**Band gaps of crystals of three elements**

For 12 crystals of three elements, the table reports the band gaps. These are calculated values: ABINIT 10.8.3 was used with PBEsol throughout. Structural relaxation was done beforehand with PBE, and the values here were calculated on those structures. The mean atomic mass depends only on the formula and is listed for reference, not as a calculated result.

```json
[
  {"crystal": "AlGa2P3", "structure": "I-4m2", "band gap (eV)": 1.5, "mean atomic mass (u)": 43},
  {"crystal": "GaInO3", "structure": "R3c", "band gap (eV)": 1.4, "mean atomic mass (u)": 47},
  {"crystal": "BaTiO3", "structure": "R-3", "band gap (eV)": 3.5, "mean atomic mass (u)": 47},
  {"crystal": "SrSnO3", "structure": "cubic perovskite", "band gap (eV)": 0.9, "mean atomic mass (u)": 51},
  {"crystal": "SrHfO3", "structure": "Amm2", "band gap (eV)": 3.7, "mean atomic mass (u)": 63},
  {"crystal": "ZrHf3O8", "structure": "P-42m", "band gap (eV)": 4.4, "mean atomic mass (u)": 63},
  {"crystal": "Hf3SnO8", "structure": "P-43m", "band gap (eV)": 3.7, "mean atomic mass (u)": 65},
  {"crystal": "Ag4BrCl3", "structure": "Pm-3m", "band gap (eV)": 0.5, "mean atomic mass (u)": 77},
  {"crystal": "Ag4Br3Cl", "structure": "Pm-3m", "band gap (eV)": 0.5, "mean atomic mass (u)": 88},
  {"crystal": "Cs2SnI6", "structure": "Fm-3m", "band gap (eV)": 0.2, "mean atomic mass (u)": 127},
  {"crystal": "YbMg2Bi2", "structure": "P-3m1", "band gap (eV)": 0.0, "mean atomic mass (u)": 128},
  {"crystal": "ZnHg2Te3", "structure": "Imm2", "band gap (eV)": 0.0, "mean atomic mass (u)": 142}
]
```

There is a tendency, with some exceptions, for the mean atomic mass to be lower in crystals where the band gap is larger. Compare ZrHf3O8 with AlGa2P3. Although ZrHf3O8 has the larger band gap (4.4 eV, against 1.5 eV for AlGa2P3), its mean atomic mass of 63 u is higher than the 43 u of AlGa2P3. Among the crystals, 3 contain hafnium. Their mean band gap is 3.9 eV, compared with 0.9 eV for the others.